The table gives minimum direct gaps for 10 crystals that contain hafnium, calculated with HSE06@PBE in GPAW. Geometries come from an earlier relaxation with PBEsol. The mean atomic mass comes from the formula, not from the calculations.

```
crystal              minimum direct gap (eV)  mean atomic mass (u)
Zr2HfSn3O9 (Cmmm)                       2.66                  57.4
Mg2HfSnO6 (P4/mmm)                      2.70                  44.2
SrHf2PbO6 (Amm2)                        4.74                  74.8
Zr2HfSnO8 (I-4)                         5.65                  50.6
Sr3HfSn2O9 (P4/mmm)                     4.07                  54.9
Hf3Si3N8 (R3)                           4.08                  52.3
Hf2Cd3SnO9 (P3m1)                       1.90                  63.8
HfSnPb2O6 (P4/m)                        3.45                  80.8
HfSi2C3 (P3m1)                          1.82                  45.1
SrCaHfSnO6 (F-43m)                      5.62                  52.1
```

The smallest minimum direct gap is that of HfSi2C3, 1.82 eV. The largest is that of Zr2HfSnO8, 5.65 eV. There is no clear relation between the mean atomic mass and the minimum direct gap in this table. Mean minimum direct gap: 4.81 eV for the 3 crystals that contain strontium, 3.18 eV for the rest. Hf3Si3N8 (52.3 u) and SrCaHfSnO6 (52.1 u) are close in mean atomic mass, yet their minimum direct gap values, 4.08 eV and 5.62 eV, differ clearly.

Whether every one of these crystals can actually be made is not something these calculations reveal. Some are known only on paper.